## Crystals of space group R-3m: formation energy and volume per atom

This table holds formation energy and volume per atom for 11 crystals of space group R-3m. The values come from PBEsol calculations run in SIESTA.

```
crystal	formation energy (eV/atom)	volume per atom (Å³)
Zr2HfWI12	-0.6701	44.1
Sn4Te3Se	-0.3552	30.4
In3Au2Sn	-0.1794	23.7
Cd7Se5S2	-0.5446	21.8
LiInSe2	-0.8707	21.4
Li4InCuSn2	-0.2562	17.0
In2CN	0.7471	13.3
CoPd	0.1155	12.8
Mg3ZnSn2O8	-2.2093	11.6
Nb4WC5	-0.4995	10.9
ZrTiN2	-2.1239	10.6
```

The formation energy ranges from -2.2093 eV/atom for Mg3ZnSn2O8 up to 0.7471 eV/atom for In2CN. Knowing the formation energy of a crystal in this table tells little about its volume per atom. The 4 crystals that contain indium have a mean formation energy of -0.1398 eV/atom. The others average -0.8982 eV/atom.